Crystals that contain potassium and their calculated effective electron mass and band gap

This table gives the effective electron mass and band gap of 10 crystals that contain potassium, as obtained from WC calculations carried out in FLEUR MaX-R8.1. All structures were taken from an earlier relaxation with r2SCAN. No calculation is needed for the mean atomic mass, which follows from the formula.

| crystal | structure | mean atomic mass (u) | electron mass (mₑ) | band gap (eV) |
|---|---|---|---|---|
| CsKF2 | P4/mmm | 52.5 | 0.48 | 5.1 |
| K3I2Cl | P-3m1 | 67.8 | 0.36 | 3.8 |
| K3BrO | Pm-3m | 42.6 | 0.35 | 1.0 |
| K3SF | Pm-3m | 33.7 | 0.33 | 2.4 |
| K3SeF | Pm-3m | 43.1 | 0.29 | 2.3 |
| K3TeF | Pm-3m | 52.8 | 0.27 | 2.4 |
| K3P | Fm-3m | 37.1 | 0.15 | 0.9 |
| KSnP | P6_3mc | 62.9 | 0.13 | 0.8 |
| K3Sb | Fm-3m | 59.8 | 0.11 | 0.8 |
| KGeI3 | cubic perovskite | 98.5 | 0.08 | 0.4 |

Looking down the table, one sees that the band gap mostly follows the effective electron mass: crystals with a larger effective electron mass usually have a larger band gap. A comparison of K3BrO with K3TeF runs against this tendency: K3BrO has a larger effective electron mass (0.35 mₑ against 0.27 mₑ), and yet its band gap, 1.0 eV, is smaller than the 2.4 eV of K3TeF. For the 4 crystals that contain fluorine, the mean effective electron mass comes to 0.34 mₑ. The other crystals give a mean of 0.20 mₑ. The effective electron mass decreases at each step of the series K3SF 0.33 mₑ, K3SeF 0.29 mₑ, K3TeF 0.27 mₑ, in which one element moves down its group while the rest stays the same.